### Density and mean nearest-neighbour distance across a set of crystals of space group P1

For 11 crystals of space group P1 we list here the density and mean nearest-neighbour distance, which were obtained from calculations with GFN1-xTB, carried out in tblite.

| crystal | density (g/cm³) | mean nearest-neighbour distance (Å) |
|---|---|---|
| Si6GeSn | 3.213 | 2.43 |
| Pt8SeS7 | 10.738 | 2.37 |
| YGa9In2N12 | 5.759 | 2.01 |
| Al5Ga3As8 | 4.347 | 2.43 |
| Zr4Se5S3 | 5.327 | 2.62 |
| Al4GaAs2P3 | 3.223 | 2.39 |
| Zr3HfSe8 | 6.326 | 2.67 |
| Si5GeSn2 | 3.828 | 2.43 |
| Al3InAs2P2 | 3.757 | 2.40 |
| SiSnC8 | 5.110 | 1.63 |
| Si16Ge3C | 2.698 | 2.31 |

The density and the mean nearest-neighbour distance of these crystals do not appear to be related in any clear way.